Calculated density and minimum direct gap (method r2SCAN, code unnamed) are tabulated for 17 crystals of four elements. Unlike the other columns, the mean atomic mass does not come from the calculations but from the formula.

| crystal | structure | density (g/cm³) | minimum direct gap (eV) | mean atomic mass (u) |
|---|---|---|---|---|
| RbPH2O4 | I-42d | 2.91 | 6.230 | 22.81 |
| Ca2ZrSnO6 | I4/m | 4.98 | 4.968 | 38.61 |
| YSc2Ga2N5 | R-3m | 5.76 | 1.970 | 38.83 |
| MgZn4CdO6 | Cm | 5.49 | 1.245 | 41.19 |
| BaCaZr2O6 | Amm2 | 5.22 | 4.271 | 45.59 |
| Ba3ZrTi2O9 | Cmm2 | 6.02 | 2.840 | 49.53 |
| LaLuY2O6 | I-42m | 6.64 | 3.337 | 58.77 |
| AlGaCu2Se4 | I-4 | 5.16 | 0.984 | 67.46 |
| AlGaSbAs | Pmm2 | 4.70 | 0.688 | 73.35 |
| AlGa3Sb2As2 | Cmm2 | 5.06 | 0.500 | 78.69 |
| ZrPbSeO2 | P4/mmm | 7.17 | 1.439 | 81.88 |
| HfZnCu2Se4 | I-4 | 6.21 | 1.599 | 85.86 |
| In6SbAs3P2 | P31m | 5.33 | 0.376 | 91.45 |
| GaCdSbSe | R3m | 5.51 | 0.574 | 95.72 |
| HfZnAu2S4 | I-42m | 7.12 | 1.503 | 95.76 |
| La2BeSb2Se | P-6m2 | 4.64 | 0.966 | 101.55 |
| Hf2InPt2Sb | I-42d | 12.76 | 1.014 | 163.95 |

Of all entries, the minimum direct gap is largest for RbPH2O4, at 6.230 eV, and smallest for In6SbAs3P2, at 0.376 eV. Mean atomic mass and minimum direct gap mostly move in opposite directions in this set. HfZnAu2S4 has a higher mean atomic mass than AlGaSbAs, 95.76 u against 73.35 u, but a larger minimum direct gap, 1.503 eV against 0.688 eV. This runs against the trend. With almost equal mean atomic masses, 38.61 u and 38.83 u, Ca2ZrSnO6 and YSc2Ga2N5 still differ clearly in minimum direct gap: 4.968 eV against 1.970 eV. The mean minimum direct gap is 3.476 eV for the 7 crystals that contain oxygen and 1.017 eV for all others.